# Films with (110) faces: work function and density of states near the Fermi level

Calculations with vdW-DF-cx, run in VASP, supply the work function and density of states near the Fermi level of the 7 films with (110) faces in the table. Before these calculations, the crystal structures had been relaxed with PBEsol.

```
crystal,crystal structure,film,work function (eV),DOS within 0.2 eV of the Fermi level (states/eV per atom)
Ta2V(110),I4/mmm,11.2 Å,4.863,1.39
FeCo2Ni(110),P4/mmm,3.5 Å,4.818,1.37
ZrCdAu(110),–,"10 Å, Cd at the surface",4.242,0.87
AlCo(110),CsCl type,6.0 Å,4.946,0.85
TiMoSi2(110),P2_1/m,9.2 Å,3.858,0.63
W(110),bcc,15.6 Å,4.949,0.61
PtGe2(110),Pnnm,12.7 Å,4.431,0.35
```

The density of states near the Fermi level ranges from 0.35 states/eV per atom for PtGe2(110) to 1.39 states/eV per atom for Ta2V(110). The density of states near the Fermi level and the work function show no clear relation in this table.